Below are 6 crystals of space group P6mm. Their volume per atom and density come from calculations with PBE, run in the unnamed plane-wave code. Keep in mind that the mean atomic mass is fixed by the formula. It is not an outcome of the calculations.

\begin{tabular}{lrrr}
\hline
crystal & volume per atom (Å³) & mean atomic mass (u) & density (g/cm³) \\
\hline
In3As & 33.6 & 104.8 & 5.18 \\
Cd2C & 19.9 & 78.9 & 6.60 \\
RbP2O5 & 18.3 & 28.4 & 2.58 \\
Be4Se3 & 18.3 & 39.0 & 3.55 \\
Mg2BeS3 & 17.5 & 25.6 & 2.44 \\
Sc2AlN2 & 16.7 & 29.0 & 2.88 \\
\hline
\end{tabular}

In3As has the largest volume per atom in the table, 33.6 Å³. At the other end, Sc2AlN2 has the smallest volume per atom, 16.7 Å³. Compare the columns for volume per atom and mean atomic mass. Where the volume per atom is larger, the mean atomic mass is mostly higher too. RbP2O5 and Sc2AlN2 go against this tendency. RbP2O5 has the larger volume per atom of the two (18.3 Å³ and 16.7 Å³), but its mean atomic mass of 28.4 u is lower than that of Sc2AlN2, which is 29.0 u.